**Results for point defects in crystals that contain titanium: gap between filled and empty levels and defect formation energy**

The following table holds the gap between filled and empty levels and defect formation energy of 6 point defects in crystals that contain titanium. All values come from calculations with PBE in CP2K.

| crystal | crystal structure | defect | gap between filled and empty levels (eV) | defect formation energy (eV) |
|---|---|---|---|---|
| Ti2N2O | Cmc2_1 | O vacancy, cell of 29 atoms | 0.239 | 5.971 |
| TiSi3O8 | C2/m | Ti-on-Si antisite (site 2 of 2), cell of 36 atoms | 1.357 | −1.003 |
| HfTiO4 | P-42_1m | Li interstitial, cell of 25 atoms | 0.000 | −1.102 |
| LiTi2BiO6 | Pmm2 | O vacancy (next to 2 Li and 2 Ti), cell of 29 atoms | 0.090 | 5.930 |
| HfTi3O8 | P-4m2 | Hf-on-Ti antisite (site 1 of 2), cell of 48 atoms | 2.060 | −1.607 |
| BaTi2PbO6 | Imm2 | Ti vacancy, cell of 29 atoms | 0.670 | 12.800 |

The largest value of the gap between filled and empty levels belongs to the Hf-on-Ti antisite in HfTi3O8 (2.060 eV) and the smallest to the Li interstitial in HfTiO4 (0.000 eV). We find no clear connection between the gap between filled and empty levels and the defect formation energy here.